This table holds 7 crystals of space group I-4 that contain nitrogen. Each row gives the transverse speed of sound and lattice parameter a, calculated with MACE-MPA-0+D3(BJ) in MACE.

<table>
<tr><th>crystal</th><th>transverse speed of sound (km/s)</th><th>a (Å)</th></tr>
<tr><td>Mg2SiGeN4</td><td>4.9</td><td>4.630</td></tr>
<tr><td>Ba2SiGeN4</td><td>2.8</td><td>5.695</td></tr>
<tr><td>Al4As2PN</td><td>3.4</td><td>5.310</td></tr>
<tr><td>Ca2SiGeN4</td><td>4.0</td><td>5.350</td></tr>
<tr><td>Sr2SiGeN4</td><td>3.8</td><td>5.560</td></tr>
<tr><td>Cd2SiGeN4</td><td>3.2</td><td>4.874</td></tr>
<tr><td>In4As2PN</td><td>2.1</td><td>5.779</td></tr>
</table>

Crystals with a larger lattice parameter a mostly have a lower transverse speed of sound. An exception is Ca2SiGeN4 against Cd2SiGeN4: Ca2SiGeN4 has the larger lattice parameter a of the two (5.350 Å against 4.874 Å), yet its transverse speed of sound of 4.0 km/s is higher than that of Cd2SiGeN4 (3.2 km/s). In4As2PN has the largest lattice parameter a in the table, at 5.779 Å. Mg2SiGeN4 has the smallest, at 4.630 Å. The series Mg2SiGeN4 4.630 Å, Ca2SiGeN4 5.350 Å, Sr2SiGeN4 5.560 Å, Ba2SiGeN4 5.695 Å changes one element down a group. The lattice parameter a grows at every step.